Computed density of states near the Fermi level and Fermi velocity for crystals that contain ruthenium

Calculated with WC in Elk, the density of states near the Fermi level and Fermi velocity of 10 crystals that contain ruthenium are collected in the table below. All calculations start from structures previously relaxed with PBEsol. Unlike the other columns, the mean atomic mass comes from the formula rather than from the calculations.

```
crystal,structure,DOS within 0.2 eV of the Fermi level (states/eV per atom),mean atomic mass (u),mean Fermi velocity (×10⁵ m/s)
Al2Ru,antifluorite,0.404,51.68,7.80
Al2CoRu,P4/mmm,0.558,53.49,3.91
VRuSi,half-Heusler,1.478,60.03,2.32
NiRu,P4/mmm,1.347,79.88,3.78
TiNbRu2,P4/mmm,0.759,85.73,3.49
Nb2CuRu,I4/mmm,0.766,87.61,4.53
NiRu2Mo,P-6m2,1.305,89.20,3.11
NiIrRu2,P-6m2,1.028,113.26,4.06
NiIrRu2,Pmm2,1.189,113.26,3.12
TaRu,CsCl type,1.486,141.01,3.49
```

The highest Fermi velocity in the table belongs to Al2Ru (7.80 ×10⁵ m/s), the lowest to VRuSi (2.32 ×10⁵ m/s). The density of states near the Fermi level and the Fermi velocity tend to move in opposite directions: crystals with a higher density of states near the Fermi level mostly show a lower Fermi velocity. Compare TaRu and NiRu2Mo. Although the density of states near the Fermi level of TaRu is higher (1.486 states/eV per atom against 1.305 states/eV per atom), its Fermi velocity (3.49 ×10⁵ m/s) is higher than the 3.11 ×10⁵ m/s of NiRu2Mo.